**Results for tin-doped crystals: substitution energy, change in volume per atom and distance to the site's neighbours**

The following table gives the substitution energy, change in volume per atom and distance to the site's neighbours of 8 tin-doped crystals, as calculated in VASP with PBE.

```
crystal     crystal structure                      defect  substitution energy (eV)  change in volume (%)  mean distance to neighbours (Å)
Sb                       R-3m  Sn-doped, cell of 32 atoms                      0.00                  -0.7                           2.9695
CsAl3                   I-4m2  Sn-doped, cell of 24 atoms                     -0.26                   1.3                           2.7767
Al6CoRh                 P-6m2  Sn-doped, cell of 32 atoms                      1.90                   1.9                           2.5679
Si5Ge                    C2/m  Sn-doped, cell of 24 atoms                      0.58                   2.0                           2.5480
Zr2HfN3                 P-3m1  Sn-doped, cell of 24 atoms                      6.20                   2.7                           2.3758
Na2LiGaAs2               Cmce  Sn-doped, cell of 24 atoms                      1.65                   2.9                           2.8062
AlGaIn2O6               P-6m2  Sn-doped, cell of 40 atoms                      4.59                   3.4                           2.0651
Al5Ga2InN8              P-42m  Sn-doped, cell of 32 atoms                      4.89                   3.6                           2.0915
```

The highest substitution energy in the table belongs to Sn-doped Zr2HfN3 (6.20 eV), and the lowest belongs to Sn-doped CsAl3 (-0.26 eV). In most cases, a larger change in volume per atom goes together with a higher substitution energy. Comparing Sn-doped AlGaIn2O6 with Sn-doped Zr2HfN3 shows an exception. The change in volume per atom of Sn-doped AlGaIn2O6 is larger (3.4 % against 2.7 %), while its substitution energy is lower (4.59 eV against 6.20 eV). The defects are neutral, and their energies are given for atoms exchanged with the pure elements.